# Table of electron affinity, band gap and ionisation energy for films that contain zinc

Calculations with PBE+U in VASP provided the electron affinity, band gap and ionisation energy of the 7 films that contain zinc listed here. The crystal structures were relaxed beforehand with PBEsol.

```
crystal         crystal structure    film  electron affinity (eV)  band gap (eV)  ionisation energy (eV)
Mg2ZnO3(11-20)              P-3m1   9.0 Å                    3.21          1.656                    4.86
ZnCdO2(100)                Pmn2_1  10.2 Å                    4.98          1.004                    5.98
ZnSnO3(001)                  C2/m   5.9 Å                    5.54          2.044                    7.59
ZnSe(10-10)              wurtzite  13.8 Å                    3.84          2.017                    5.86
ZnO(10-10)               wurtzite  11.2 Å                    4.73          1.449                    6.18
Mg2Zn3Te5(010)                R3m   4.4 Å                    2.95          2.757                    5.71
Zn2SeS(100)                Pmn2_1   7.8 Å                    3.45          2.696                    6.14
```

The highest ionisation energy belongs to ZnSnO3(001) (7.59 eV). The lowest belongs to Mg2ZnO3(11-20) (4.86 eV). The ionisation energy and the electron affinity tend to rise together: a higher ionisation energy usually comes with a larger electron affinity. The tendency fails for ZnO(10-10) and ZnCdO2(100). Although ZnO(10-10) has the higher ionisation energy, 6.18 eV against 5.98 eV, its electron affinity of 4.73 eV is smaller than the 4.98 eV of ZnCdO2(100). The ionisation energy hardly distinguishes ZnO(10-10) from Zn2SeS(100), at 6.18 eV and 6.14 eV. The electron affinity, at 4.73 eV and 3.45 eV, does.